## Computed change in volume per atom and distance to the site's neighbours of selected point defects in crystals that contain scandium

The table below gives the change in volume per atom and distance to the site's neighbours of 10 point defects in crystals that contain scandium, all calculated with r2SCAN in VASP.

| crystal | crystal structure | defect | change in volume (%) | mean distance to neighbours (Å) |
|---|---|---|---|---|
| ScP | rock salt | Hf-doped, cell of 32 atoms | -0.65 | 2.6311 |
| YScPt2Bi2 | P-4m2 | Sb-doped, cell of 24 atoms | -0.77 | 2.7448 |
| Sc4Al3N7 | R-3m | 11.1% Zn | 0.97 | 2.2094 |
| ScPt3 | Cu3Au type | Zr-doped, cell of 32 atoms | 0.32 | 2.8222 |
| Y2ScIn3N6 | C2 | 16.7% C | 2.07 | 2.4136 |
| Sc3TiN4 | Pm-3m | 8.33% Cd | 1.24 | 2.3212 |
| Sc5Al3N8 | P-6m2 | 12.5% C | 1.71 | 2.1471 |
| ScTaO4 | P2/c | Pb-doped, cell of 24 atoms | 3.55 | 2.2920 |
| ScTe | P6_3/mmc | 25% Cl | -4.67 | 2.8414 |
| Sc3InN4 | P2/c | 8.33% Ca | 1.55 | 2.3522 |

There is a general tendency for the distance to the site's neighbours to be smaller in crystals with a larger change in volume per atom. One exception is Y2ScIn3N6 with 16.7% C: its change in volume per atom of 2.07 % is larger than the 0.97 % of Sc4Al3N7 with 11.1% Zn, but its distance to the site's neighbours, 2.4136 Å, is larger than that of Sc4Al3N7 with 11.1% Zn, 2.2094 Å. Pb-doped ScTaO4 and Sc5Al3N8 with 12.5% C also depart from the tendency: Pb-doped ScTaO4 has the larger change in volume per atom (3.55 % against 1.71 %), yet its distance to the site's neighbours of 2.2920 Å is larger than the 2.1471 Å of Sc5Al3N8 with 12.5% C. The distance to the site's neighbours is largest for ScTe with 25% Cl and smallest for Sc5Al3N8 with 12.5% C, the two values being 2.8414 Å and 2.1471 Å.